### Electron affinity, ionisation energy and band gap of sheets that contain bromine

The table below lists the electron affinity, ionisation energy and band gap of 9 sheets that contain bromine, all calculated with HSE06@PBE in GPAW. Before these calculations, the structures had been relaxed with r2SCAN+D3(BJ).

```
crystal,form,electron affinity (eV),ionisation energy (eV),band gap (eV)
MoTe4Br,single layer,3.805,5.4,1.586
Nb2SeS3Br4,2 layers,3.662,5.8,2.159
AuBr,4 layers,3.252,5.8,2.510
NbS2Br2,single layer,3.400,6.0,2.567
IrBr3,2 layers,3.586,6.5,2.917
ZrBrN,3 layers,3.916,7.0,3.126
BiBr3,2 layers,3.981,7.6,3.651
ZrPbBr6,single layer,3.504,7.5,4.028
CdBr2,3 layers,3.894,8.0,4.075
```

As a rule, though with exceptions, the band gap is larger where the ionisation energy is higher. Compare BiBr3 and ZrPbBr6: BiBr3 has an ionisation energy of 7.6 eV and ZrPbBr6 one of 7.5 eV, so BiBr3 has the higher ionisation energy. Its band gap is smaller, though: 3.651 eV for BiBr3, 4.028 eV for ZrPbBr6.